## Worked example on crystals of space group I-4m2: band gaps

For this exercise, the band gaps of 16 crystals of space group I-4m2 were calculated with G0W0@PBE, using VASP, and collected in the table below. All crystal structures had been relaxed beforehand with LDA. We obtained the mean atomic mass from the formula of each crystal, not from the calculations.

| crystal | mean atomic mass (u) | band gap (eV) |
|---|---|---|
| CsGaF4 | 46.4 | 9.79 |
| GaTlF4 | 58.3 | 6.28 |
| HfSiO4 | 45.1 | 6.23 |
| ZrHfO4 | 55.6 | 5.96 |
| HfGeO4 | 52.5 | 5.22 |
| ZrGeO4 | 38.0 | 5.15 |
| ScTaO4 | 48.3 | 4.26 |
| YTaO4 | 55.6 | 4.16 |
| HfTiO4 | 48.4 | 4.05 |
| Al2InP3 | 43.6 | 2.22 |
| Al3AsP2 | 36.3 | 2.17 |
| Al3As2P | 43.6 | 2.07 |
| Ga3AsP2 | 57.7 | 1.95 |
| Al2InAs3 | 65.6 | 1.90 |
| Ga3As2P | 65.0 | 1.82 |
| Sc2SeS2 | 46.6 | 1.54 |

We found no clear connection between band gap and mean atomic mass among these crystals. Taking only the 5 crystals that contain arsenic, we obtained a mean band gap of 1.98 eV, compared with 4.99 eV for all others. The band gap was largest for CsGaF4 and smallest for Sc2SeS2, with values of 9.79 eV and 1.54 eV. Nearly equal band gaps did not mean similar mean atomic masses: GaTlF4 and HfSiO4, at 6.28 eV and 6.23 eV, had mean atomic masses of 58.3 u and 45.1 u.